Computed band gaps across crystals with the rock-salt structure

We ran G0W0@PBE calculations in ABINIT 10.8.3 for 10 crystals with the rock-salt structure, and the table shows the resulting band gaps. We started from structures that had been relaxed with PBEsol. Unlike the other columns, the mean atomic mass is worked out from the formula alone.

```
crystal  band gap (eV)  mean atomic mass (u)
AgI              1.309                 117.4
AgBr             1.839                  93.9
AgCl             2.260                  71.7
CsH              4.185                  67.0
LiI              5.914                  66.9
SrS              3.998                  59.8
CuCl             1.219                  49.5
KCl              8.182                  37.3
NaCl             8.118                  29.2
LiCl             9.179                  21.2
```

The largest band gap in this set belongs to LiCl (9.179 eV). The smallest belongs to CuCl (1.219 eV). Looking at band gap and mean atomic mass side by side, most crystals with a larger band gap show a lower mean atomic mass. One exception is AgCl. Its band gap is larger than that of CuCl (2.260 eV against 1.219 eV), yet its mean atomic mass is higher (71.7 u against 49.5 u). The mean band gap is 1.803 eV for the 3 crystals that contain silver and 5.828 eV for all the others.